# A table of crystals that contain vanadium with maximum atomic spin moment and density

The maximum atomic spin moment and density below are computed values. We got them with LDA in GPAW, for 9 crystals that contain vanadium.

```
crystal,max. spin moment of an atom (μB),density (g/cm³)
NbVTeS3 (P3m1),0.20,5.4
VBeFe2 (Heusler),0.38,7.3
VSe2 (P6_3/mmc),0.48,6.3
V2CdCuO7 (C2),0.57,4.9
VFeO4 (Cmmm),1.30,5.3
VGaAg2Te4 (I-4),1.72,6.2
VMnO4 (Cmcm),1.95,4.5
VCrO4 (Cmmm),2.07,5.0
V2Mn2O7 (C2/m),3.90,4.2
```

- The density runs from 4.2 g/cm³ for V2Mn2O7 up to 7.3 g/cm³ for VBeFe2.
- Put the density next to the maximum atomic spin moment. Mostly, when one goes up, the other goes down.
- But look at VSe2 and NbVTeS3. VSe2 has the higher density, 6.3 g/cm³ against 5.4 g/cm³. Yet its maximum atomic spin moment is larger: 0.48 μB against 0.20 μB.
- Now group them. Crystals that contain oxygen: 5 of them, mean density 4.8 g/cm³. All the others: mean density 6.3 g/cm³.